Table of computed effective electron mass and mean nearest-neighbour distance for crystals that contain silicon

Below we give the effective electron mass and mean nearest-neighbour distance for 10 crystals that contain silicon, as calculated with PBEsol in VASP.

| crystal | structure | electron mass (mₑ) | mean nearest-neighbour distance (Å) |
|---|---|---|---|
| ZrHfSi2O8 | Cm | 1.98 | 1.7791 |
| Si3Ge2 | R3m | 0.28 | 2.3781 |
| Li2ZrSiO5 | P4/nmm | 1.07 | 1.8065 |
| Si3CN4 | Pm | 0.51 | 1.6352 |
| CsLaSi2O6 | P4/mmm | 0.26 | 2.0214 |
| Li4Si2PN3 | Amm2 | 0.33 | 1.8167 |
| HfAl4Si2GeO14 | Cm | 0.49 | 1.7240 |
| Si3SO8 | C2 | 1.47 | 1.6029 |
| ZrSiO4 | P2 | 1.92 | 1.7151 |
| Mg3SiGe2N6 | P31m | 0.18 | 1.8213 |

A larger effective electron mass mostly goes with a smaller mean nearest-neighbour distance in this set. One exception is ZrHfSi2O8: its effective electron mass is larger than that of Si3CN4 (1.98 mₑ against 0.51 mₑ), yet its mean nearest-neighbour distance is larger (1.7791 Å against 1.6352 Å). The mean nearest-neighbour distance ranges from 1.6029 Å for Si3SO8 to 2.3781 Å for Si3Ge2.